# Results for crystals of space group P-1: density, band gap and volume per atom

Listed are 8 crystals of space group P-1 with their density, band gap and volume per atom, as calculated by rev-vdW-DF2 in VASP 6.6.1.

```json
[
  {"crystal": "P3H5O10", "density (g/cm³)": 2.60, "band gap (eV)": 5.4, "volume per atom (Å³)": 9.16},
  {"crystal": "CuGeH12N2O6", "density (g/cm³)": 2.87, "band gap (eV)": 0.6, "volume per atom (Å³)": 7.17},
  {"crystal": "As3H5O10", "density (g/cm³)": 3.50, "band gap (eV)": 3.1, "volume per atom (Å³)": 10.27},
  {"crystal": "Cd3Br4Cl2", "density (g/cm³)": 4.82, "band gap (eV)": 2.6, "volume per atom (Å³)": 27.86},
  {"crystal": "AuO2F6", "density (g/cm³)": 4.88, "band gap (eV)": 0.0, "volume per atom (Å³)": 12.97},
  {"crystal": "Ge3SnSe4", "density (g/cm³)": 5.52, "band gap (eV)": 0.7, "volume per atom (Å³)": 24.53},
  {"crystal": "SiPb5O8", "density (g/cm³)": 8.95, "band gap (eV)": 2.0, "volume per atom (Å³)": 15.80},
  {"crystal": "GePb5O8", "density (g/cm³)": 8.96, "band gap (eV)": 2.1, "volume per atom (Å³)": 16.36}
]
```

The density is highest for GePb5O8, with 8.96 g/cm³, and lowest for P3H5O10, with 2.60 g/cm³. Crystals with a larger volume per atom tend to have a higher density as well, though not without exceptions. An exception is seen for Cd3Br4Cl2 and SiPb5O8: Cd3Br4Cl2 has the larger volume per atom of the two (27.86 Å³ against 15.80 Å³), yet its density is lower (4.82 g/cm³ against 8.95 g/cm³). The relation used is density = mean atomic mass / volume per atom. In units of u and Å³, the quotient times 1.6605 gives the density in g/cm³.